This table gives the mean nearest-neighbour distance, work function and density of states near the Fermi level of 16 single layers. The values come from LDA calculations run in GPAW 26.7.0.

```
crystal,mean nearest-neighbour distance (Å),work function (eV),DOS within 0.2 eV of the Fermi level (states/eV per atom)
ZrSn2Te6,2.8748,5.3,0.337
TiSnS4,2.4388,6.4,0.160
TaWMoS6,2.3859,6.0,0.345
VWMoS6,2.3460,6.0,0.461
TaWSe4,2.5236,5.6,0.580
NbIN,2.3164,3.9,0.519
NbWMoS6,2.3841,6.1,0.364
TaNbPdTe6,2.6767,4.8,0.265
SbI2,3.2476,4.8,0.434
SnTe2,2.9054,5.2,0.500
ReMoTe4,2.6575,4.6,0.359
CoTe2,2.4883,5.1,0.565
ReWSe4,2.4880,4.4,0.374
Ga2TeSe2,2.5823,5.5,0.272
ZrTe2,2.8535,5.1,0.342
HfTe2,2.8343,5.0,0.310
```

TaWSe4 has the highest density of states near the Fermi level, with 0.580 states/eV per atom. TiSnS4 has the lowest, with 0.160 states/eV per atom. These data show no clear dependence of the density of states near the Fermi level on the mean nearest-neighbour distance. TaWSe4 and ReWSe4 have nearly the same mean nearest-neighbour distance, at 2.5236 Å and 2.4880 Å. Their values of the density of states near the Fermi level differ clearly, at 0.580 states/eV per atom and 0.374 states/eV per atom.